This file covers 9 crystals that contain tin. Their net spin moment per atom and volume per atom are results of calculations with PBEsol in the unnamed code, not measured values. Mean atomic masses are derived from the formulas and do not depend on the calculations.

| crystal | net moment per atom (μB) | mean atomic mass (u) | volume per atom (Å³) |
|---|---|---|---|
| HoRu2Sn2 (I4/mmm) | 0.718 | 120.9 | 21.109 |
| HoIr2Sn2 (I4/mmm) | 0.696 | 157.4 | 20.915 |
| MnSn (P6/mmm) | 1.067 | 86.8 | 17.917 |
| MnCo2Sn3 (Imma) | 0.499 | 88.2 | 17.033 |
| ZrMn6Sn6 (P6/mmm) | 0.981 | 87.2 | 16.651 |
| Co2CuAg3Sn2 (Amm2) | 0.311 | 92.8 | 15.642 |
| CuSnF6 (P-1) | 0.125 | 37.0 | 13.584 |
| AlFe2Sn (Heusler) | 0.083 | 64.3 | 12.965 |
| VSnO4 (P-42_1m) | 0.167 | 38.9 | 10.894 |

The net spin moment per atom ranges from 0.083 μB for AlFe2Sn to 1.067 μB for MnSn. A larger net spin moment per atom goes, for most of the crystals, with a larger volume per atom. One case that departs from this is MnSn, whose net spin moment per atom of 1.067 μB exceeds the 0.718 μB of HoRu2Sn2, while its volume per atom of 17.917 Å³ is smaller than the 21.109 Å³ of HoRu2Sn2.